The table lists the mean nearest-neighbour distance, density and formation energy of 13 crystals of three elements, calculated with PBEsol in GPAW. The mean atomic mass in the table is not a calculated result but follows directly from the formula.

| crystal | mean atomic mass (u) | mean nearest-neighbour distance (Å) | density (g/cm³) | formation energy (eV/atom) |
|---|---|---|---|---|
| ScAlO3 (Imma) | 24.0 | 1.9186 | 4.2 | -3.2645 |
| HfWO4 (I-4m2) | 71.1 | 2.0145 | 9.5 | -2.5160 |
| Cs2IBr (Pmma) | 118.2 | 3.7075 | 4.6 | -1.8069 |
| FeAgF4 (Cmmm) | 40.0 | 2.0078 | 4.7 | -1.6687 |
| K2Sn2O3 (R-3m) | 51.9 | 2.3028 | 4.1 | -1.4838 |
| ScAlAs2 (Pnma) | 55.4 | 2.5986 | 4.8 | -0.7269 |
| FeCoSi4 (R-3m) | 37.9 | 2.3125 | 4.9 | -0.4607 |
| VCrP8 (C2) | 35.1 | 2.2266 | 3.9 | -0.4102 |
| ScInAg2 (Heusler) | 93.9 | 2.8883 | 8.4 | -0.3737 |
| InAgSe2 (I4_1/amd) | 95.2 | 2.7713 | 7.3 | -0.3181 |
| RbKHg7 (P3m1) | 169.9 | 3.1239 | 10.0 | -0.2243 |
| Au2BrCl (Amm2) | 127.3 | 2.7580 | 10.0 | 0.0575 |
| NaCdC12 (P6/mmm) | 20.0 | 1.6764 | 2.6 | 0.0608 |

As a tendency, the mean atomic mass increases with the mean nearest-neighbour distance, so crystals with a larger mean nearest-neighbour distance mostly show a higher mean atomic mass. FeCoSi4 and HfWO4 break the pattern. The mean nearest-neighbour distance is 2.3125 Å for FeCoSi4 and 2.0145 Å for HfWO4, yet the mean atomic mass of FeCoSi4, 37.9 u, is lower than the 71.1 u of HfWO4. The tendency also fails for VCrP8 and FeAgF4. Although VCrP8 has the larger mean nearest-neighbour distance, 2.2266 Å against 2.0078 Å for FeAgF4, its mean atomic mass of 35.1 u is lower than that of FeAgF4, which is 40.0 u. The mean nearest-neighbour distance of Cs2IBr, 3.7075 Å, is the largest value in the table, and that of NaCdC12, 1.6764 Å, is the smallest.